# Calculated minimum direct gaps of crystals of space group R-3

The table holds calculated minimum direct gaps of 11 crystals of space group R-3. Method: mBJ. Program: VASP 6.6.1. Before these calculations, the structures had been relaxed with PBE. The column for mean atomic mass is not a result of the calculations. It is taken from the formula.

| crystal | minimum direct gap (eV) | mean atomic mass (u) |
|---|---|---|
| KSbO3 | 4.517 | 41.8 |
| MgSiO3 | 7.693 | 20.1 |
| ZnGeO3 | 4.247 | 37.2 |
| Li16Ta2N8O | 4.730 | 22.3 |
| MgSnB2O6 | 5.213 | 26.1 |
| ZnSiO3 | 5.755 | 28.3 |
| CaSnB2O6 | 5.632 | 27.6 |
| ZnSnO3 | 3.073 | 46.4 |
| NaSbO3 | 4.730 | 38.5 |
| SrSnB2O6 | 5.683 | 32.4 |
| LiPF6 | 11.119 | 19.0 |

- Where the mean atomic mass is higher, the minimum direct gap is mostly smaller.
- SrSnB2O6 does not follow this. Its mean atomic mass is higher than that of Li16Ta2N8O, 32.4 u against 22.3 u. Yet its minimum direct gap is larger: 5.683 eV against 4.730 eV.
- The minimum direct gap is largest for LiPF6 (11.119 eV) and smallest for ZnSnO3 (3.073 eV).
- Going down the group, the minimum direct gap rises steadily: MgSnB2O6 5.213 eV, CaSnB2O6 5.632 eV, SrSnB2O6 5.683 eV.